Computed energy above the bulk and mean nearest-neighbour distance of sheets that contain silicon

Here are 18 sheets that contain silicon with their energy above the bulk and mean nearest-neighbour distance, calculated with PBE+D3(BJ) using VASP.

| crystal | form | energy above the bulk (J/m²) | mean nearest-neighbour distance (Å) |
|---|---|---|---|
| Si3As2O9 | single layer | 0.442 | 1.659 |
| Si3GeC2O4 | 2 layers | 0.401 | 1.730 |
| AgSiF6 | single layer | 0.340 | 1.763 |
| Hg6Si2O7 | 2 layers | 0.970 | 1.842 |
| SiPbN2 | 3 layers | 0.606 | 1.889 |
| ZnSiCS | single layer | 0.506 | 1.955 |
| BeSiTeC | single layer | 0.642 | 2.019 |
| SiS2 | 4 layers | 0.326 | 2.153 |
| ZnSiS3 | 2 layers | 0.451 | 2.305 |
| Mg2SiSe6S | 3 layers | 0.370 | 2.332 |
| SiSeS | 2 layers | 0.390 | 2.372 |
| CdSiS3 | single layer | 0.406 | 2.419 |
| SiPbAs2 | single layer | 0.267 | 2.459 |
| ZnSiGe2Te2 | 2 layers | 0.673 | 2.501 |
| Ta2SiS2 | single layer | 0.579 | 2.503 |
| CrSiTe3 | single layer | 0.433 | 2.523 |
| Cr2SiGeTe6 | single layer | 0.434 | 2.557 |
| SiTe2 | 3 layers | 0.452 | 2.710 |

Between the mean nearest-neighbour distance and the energy above the bulk there is no clear connection in these results.